For 6 point defects in crystals that contain nitrogen the density of states near the Fermi level and maximum atomic spin moment were computed with PBEsol, using VASP 6.6.1, and the results are listed below. All structures used here come from an earlier relaxation with PBE.

\begin{tabular}{lrrrr}
\hline
crystal & crystal structure & defect & DOS within 0.4 eV of the Fermi level (states/eV per atom) & max. spin moment of an atom (μB) \\
\hline
HfTiCrN3 & Imm2 & Hf vacancy, cell of 29 atoms & 0.3 & 2.50 \\
Mn2HN & R-3m & H vacancy, cell of 27 atoms & 0.6 & 1.91 \\
Ti6CN5 & Cmmm & Cr-doped, cell of 24 atoms & 0.4 & 1.97 \\
ZrVCN & P3m1 & 11.1\% P & 0.7 & 0.00 \\
Zr2VN3 & P-3m1 & 25\% Ti & 0.6 & 0.00 \\
Ti3Cr2N5 & R-3m & 20\% C & 0.5 & 2.47 \\
\hline
\end{tabular}

In most cases, a crystal whose density of states near the Fermi level is higher has a maximum atomic spin moment that is smaller. Ti3Cr2N5 with 20% C and Cr-doped Ti6CN5 are a case where the trend breaks. Although Ti3Cr2N5 with 20% C has the higher density of states near the Fermi level, at 0.5 states/eV per atom versus 0.4 states/eV per atom, its maximum atomic spin moment is larger, at 2.47 μB versus 1.97 μB. Among the crystals, 3 contain titanium. Their average maximum atomic spin moment is 2.31 μB, against 0.64 μB for the rest of the table.